### Effective electron mass, density and volume per atom of crystals of space group C2/m

8 crystals of space group C2/m with their effective electron mass, density and volume per atom, calculated with PBEsol in the unnamed plane-wave code.

\begin{tabular}{lrrr}
\hline
crystal & electron mass (mₑ) & density (g/cm³) & volume per atom (Å³) \\
\hline
YIn4N5 & 0.094 & 7.95 & 12.91 \\
Zn2Sn5O7 & 0.298 & 6.17 & 16.08 \\
AlGaO3 & 0.311 & 4.77 & 10.08 \\
AlGa2Ag3O6 & 0.382 & 7.00 & 11.59 \\
Sc4AlInN6 & 0.397 & 5.13 & 10.94 \\
GaBiO3 & 0.553 & 7.56 & 14.35 \\
ScAl2Cu3O6 & 0.681 & 4.97 & 10.74 \\
Ru3OsP8 & 0.712 & 7.15 & 14.35 \\
\hline
\end{tabular}

On the whole, the higher the density, the larger the volume per atom. YIn4N5 and Zn2Sn5O7 go against this. YIn4N5 has the higher density (7.95 g/cm³ against 6.17 g/cm³) but a smaller volume per atom (12.91 Å³ against 16.08 Å³). The density in g/cm³ is 1.6605 times the mean atomic mass in u divided by the volume per atom in Å³. Not all crystals listed here are necessarily possible to make. Some exist only on paper, and calculations like these do not settle the question.